**Calculated densities of states near the Fermi level of crystals that contain gold**

This section turns to 6 crystals that contain gold, whose densities of states near the Fermi level were computed with PBEsol+SOC as implemented in VASP 6.6.1 and are listed in the table that follows. Before these calculations were carried out, the crystal structures had been relaxed with a different method, PBE. It should be kept in mind that the mean atomic mass is determined by the formula and is not an outcome of the calculations.

```
crystal  structure  DOS within 0.2 eV of the Fermi level (states/eV per atom)  mean atomic mass (u)
InAuSb2       C2/m                                                       0.48                 138.8
AuPbO2    P6_3/mmc                                                       0.36                 109.0
Zn2AgAu    Heusler                                                       0.25                 108.9
Zn2AuPd    Heusler                                                       0.33                 108.5
Zn2CuAu    Heusler                                                       0.25                  97.8
ScZn2Au    Heusler                                                       0.32                  93.2
```

Looking across the table, the mean atomic mass is mostly higher where the density of states near the Fermi level is higher, even if this does not hold for every pair of crystals. The comparison between ScZn2Au and Zn2AgAu does not fit this picture. The density of states near the Fermi level of ScZn2Au is 0.32 states/eV per atom, higher than the 0.25 states/eV per atom of Zn2AgAu, but the mean atomic mass of ScZn2Au is lower, at 93.2 u compared with 108.9 u.